Mean nearest-neighbour distance and density of states near the Fermi level in a set of sheets that contain selenium

Using GPAW 26.7.0 with rSCAN, the mean nearest-neighbour distance and density of states near the Fermi level of 11 sheets that contain selenium were calculated, and they are listed in the following table.

| crystal | mean nearest-neighbour distance (Å) | DOS within 0.2 eV of the Fermi level (states/eV per atom) |
|---|---|---|
| TiSeS | 2.4612 | 0.1 |
| TiSe2 | 2.5525 | 0.2 |
| TiSnSe4 | 2.6030 | 0.2 |
| HfWSe4 | 2.5759 | 0.4 |
| NbSnSe4 | 2.6253 | 0.5 |
| MoSnSe4 | 2.5715 | 0.5 |
| GaAuSeS | 2.4415 | 0.6 |
| CoCuTeSe | 2.4306 | 0.6 |
| ReTeSe | 2.5741 | 0.7 |
| NbSeS | 2.5143 | 0.9 |
| NbTeSe | 2.6664 | 1.0 |

The largest mean nearest-neighbour distance belongs to NbTeSe, at 2.6664 Å, while CoCuTeSe has the smallest, at 2.4306 Å. No clear connection between the density of states near the Fermi level and the mean nearest-neighbour distance can be seen in this table.